Using LDA in SIESTA 5.4.2, we calculated the lattice parameter a, density and density of states near the Fermi level of 12 crystals of the WC type, and the results are listed below. Unlike the other columns, the mean atomic mass comes straight from the formula rather than from the calculations.

<table>
<tr><th>crystal</th><th>a (Å)</th><th>density (g/cm³)</th><th>DOS within 0.2 eV of the Fermi level (states/eV per atom)</th><th>mean atomic mass (u)</th></tr>
<tr><td>CoNi</td><td>2.42</td><td>9.73</td><td>1.022</td><td>58.81</td></tr>
<tr><td>MgBi</td><td>3.65</td><td>7.31</td><td>0.505</td><td>116.64</td></tr>
<tr><td>WC</td><td>2.89</td><td>16.01</td><td>0.148</td><td>97.93</td></tr>
<tr><td>TiAl</td><td>2.82</td><td>3.94</td><td>1.190</td><td>37.42</td></tr>
<tr><td>MoSb</td><td>3.52</td><td>9.38</td><td>0.486</td><td>108.86</td></tr>
<tr><td>CrN</td><td>2.64</td><td>7.13</td><td>0.636</td><td>33.00</td></tr>
<tr><td>AlSb</td><td>3.21</td><td>5.61</td><td>0.502</td><td>74.37</td></tr>
<tr><td>SiC</td><td>2.83</td><td>3.76</td><td>0.283</td><td>20.05</td></tr>
<tr><td>WP</td><td>3.20</td><td>12.66</td><td>0.368</td><td>107.41</td></tr>
<tr><td>MoN</td><td>2.84</td><td>9.29</td><td>0.525</td><td>54.98</td></tr>
<tr><td>WN</td><td>2.83</td><td>16.53</td><td>0.485</td><td>98.92</td></tr>
<tr><td>GaN</td><td>2.93</td><td>7.03</td><td>0.299</td><td>41.87</td></tr>
</table>

Crystals with a larger lattice parameter a tend to have a higher mean atomic mass as well, though there are exceptions. Counterexample: SiC, lattice parameter a 2.83 Å, mean atomic mass 20.05 u, against CoNi, lattice parameter a 2.42 Å, mean atomic mass 58.81 u. The lattice parameter a is larger for SiC, the mean atomic mass lower. A similar lattice parameter a does not guarantee a similar mean atomic mass. For TiAl the values are 2.82 Å and 37.42 u, for WN they are 2.83 Å and 98.92 u.